A table of density of states near the Fermi level, degree of spin polarisation near the Fermi level and net spin moment per atom for crystals of space group P6/mmm

We start with 6 crystals of space group P6/mmm. Their density of states near the Fermi level, degree of spin polarisation near the Fermi level and net spin moment per atom were calculated with HSE06 in the unnamed plane-wave code, and the table shows the results. The structures themselves come from an earlier relaxation with PBEsol, not from the method used for the properties. Unlike the other columns, the mean atomic mass needs no calculation of this kind, since it is fixed by the formula.

```
crystal   DOS within 0.2 eV of the Fermi level (states/eV per atom)  mean atomic mass (u)  degree of spin polarisation (%)  net moment per atom (μB)
Mn3Ge2Pb                                                        0.5                  86.2                               13                     1.494
CrB2                                                            0.2                  24.5                               28                     0.712
Mn3CdGe2                                                        0.4                  70.4                               50                     1.618
Mn3Ge2Sn                                                        0.4                  71.5                               18                     1.397
Mn3ZnGe2                                                        0.3                  62.6                               10                     1.452
GaCo3Ge2                                                        0.2                  65.3                               20                     0.213
```

If you sort the table by density of states near the Fermi level, you will find that a higher density of states near the Fermi level generally means a larger net spin moment per atom. Not every pair follows this pattern. Compare Mn3Ge2Pb and Mn3CdGe2: Mn3Ge2Pb has the higher density of states near the Fermi level, 0.5 states/eV per atom to 0.4 states/eV per atom, and still its net spin moment per atom, 1.494 μB, is smaller than the 1.618 μB of Mn3CdGe2. The net spin moment per atom ranges from 0.213 μB for GaCo3Ge2 up to 1.618 μB for Mn3CdGe2.